Calculated volume per atom, effective hole mass and minimum direct gap for crystals of four elements

We calculated volume per atom, effective hole mass and minimum direct gap for 11 crystals of four elements with PBEsol+D3, using SIESTA 5.4.2, and put the results in the table below.

| crystal | structure | volume per atom (Å³) | hole mass (mₑ) | minimum direct gap (eV) |
|---|---|---|---|---|
| Zn2HgSe2S | I-4m2 | 22.987 | 0.2 | 0.6 |
| Cd5TeSe2S2 | I-4m2 | 26.728 | 0.2 | 0.6 |
| Al3In2As3P2 | R3m | 23.867 | 0.2 | 1.0 |
| Al6SbAs2P3 | Cm | 22.470 | 0.3 | 0.7 |
| Mg3Cd4Te6Se | Cm | 31.706 | 0.3 | 1.4 |
| Zn3CdSe2S2 | Cmm2 | 21.881 | 0.3 | 1.5 |
| Al4Te2SeS | P3m1 | 26.685 | 0.3 | 1.1 |
| Ca2ZnCl2O2 | I4/mmm | 15.601 | 0.7 | 3.3 |
| Mg2Zn3CdO6 | P3m1 | 9.968 | 1.1 | 1.4 |
| Li6HS2I | C2 | 17.211 | 1.1 | 3.6 |
| K2CaC2O6 | R-3m | 13.321 | 2.1 | 4.3 |

Roughly speaking, crystals with a larger effective hole mass tend to have a larger minimum direct gap too. One exception is Mg2Zn3CdO6 against Zn3CdSe2S2: Mg2Zn3CdO6 has the larger effective hole mass (1.1 mₑ versus 0.3 mₑ), but its minimum direct gap is smaller, 1.4 eV versus 1.5 eV.